Crystals that contain selenium: densities of states near the Fermi level

For 8 crystals that contain selenium, the densities of states near the Fermi level below were calculated with LDA in SIESTA 5.4.2. Structure relaxation was done separately, with PBE+D3(BJ). The column for mean atomic mass is derived from the formula alone.

| crystal | DOS within 0.2 eV of the Fermi level (states/eV per atom) | mean atomic mass (u) |
|---|---|---|
| ReMo2SeS5 (P3m1) | 0.406 | 68.6 |
| Ta2PdSe2S4 (C2/m) | 0.185 | 83.8 |
| VSn2Se6 (P-3m1) | 0.391 | 84.7 |
| TiPtSe4 (P-3m1) | 0.292 | 93.1 |
| HfMoSe4 (P2/m) | 0.593 | 98.4 |
| Ga2Au2Se3S (P3m1) | 0.409 | 100.3 |
| TiPt2Se6 (P-3m1) | 0.263 | 101.3 |
| Pt2Te2SeS (P3m1) | 0.309 | 126.1 |

Density of states near the Fermi level and mean atomic mass show no clear relation in this table. ReMo2SeS5 and Ga2Au2Se3S have nearly the same density of states near the Fermi level (0.406 states/eV per atom and 0.409 states/eV per atom) but clearly different mean atomic mass: 68.6 u against 100.3 u.